The table below lists the density and band gap of 13 crystals of four elements, all calculated with r2SCAN in the unnamed code.

| crystal | density (g/cm³) | band gap (eV) |
|---|---|---|
| Mg2ZnCdO4 (P3m1) | 4.685 | 1.25 |
| Mg2AlGa3O8 (Cm) | 4.888 | 3.63 |
| ZnBeTeSe (P222_1) | 5.152 | 2.04 |
| Zn2Sn2Sb3P (C2) | 5.463 | 0.26 |
| In2Ag2S3O (Pm) | 5.690 | 0.97 |
| AmRbO2F2 (R-3m) | 6.344 | 0.32 |
| Ba2TiRuO6 (P4/mmm) | 6.736 | 0.00 |
| TaNbH2O6 (R3) | 6.878 | 2.81 |
| Ti3WSi2Ge2 (Pmmm) | 7.262 | 0.00 |
| TiMo3CN3 (P3m1) | 8.094 | 0.00 |
| Zr3HfIn4N8 (I4mm) | 8.601 | 0.00 |
| NiCuAgSn (P2_1/m) | 9.620 | 0.00 |
| Cu2Ag3PdSn2 (Pm) | 9.835 | 0.00 |

Of all the entries, Cu2Ag3PdSn2 reaches the highest density (9.835 g/cm³), while Mg2ZnCdO4 has the lowest density (4.685 g/cm³). The band gap and the density largely run against each other here: a larger band gap usually comes with a lower density. TaNbH2O6 and Zn2Sn2Sb3P run against this pattern. TaNbH2O6 has the larger band gap (2.81 eV vs. 0.26 eV), and still its density, 6.878 g/cm³, is higher than the 5.463 g/cm³ found for Zn2Sn2Sb3P.